**Band gaps: calculated values for crystals of space group R-3c**

This table gives calculated values of the band gaps for 7 crystals of space group R-3c, obtained with PW91 in GPAW 26.7.0. Before these calculations, the structures had been relaxed with a different method, PBE. Unlike the calculated properties, the mean atomic mass requires nothing beyond the formula.

<table>
<tr><th>crystal</th><th>band gap (eV)</th><th>mean atomic mass (u)</th></tr>
<tr><td>AlInSe3</td><td>0.00</td><td>75.74</td></tr>
<tr><td>ScInSe3</td><td>0.52</td><td>79.34</td></tr>
<tr><td>LaFeO3</td><td>0.67</td><td>48.55</td></tr>
<tr><td>In2O3</td><td>0.87</td><td>55.53</td></tr>
<tr><td>Ga2O3</td><td>2.38</td><td>37.49</td></tr>
<tr><td>ZnCO3</td><td>3.56</td><td>25.08</td></tr>
<tr><td>MgCO3</td><td>4.98</td><td>16.86</td></tr>
</table>

In most of the table, where the band gap is larger, the mean atomic mass is lower. ScInSe3 and AlInSe3 run against this tendency. Although the band gap of ScInSe3 is larger, 0.52 eV as against 0.00 eV, its mean atomic mass (79.34 u) is higher than that of AlInSe3 (75.74 u).

Of the crystals in the table, 3 contain indium. Their mean band gap is 0.46 eV, against 2.90 eV for the remaining crystals. The band gap is largest for MgCO3 (4.98 eV) and smallest for AlInSe3 (0.00 eV).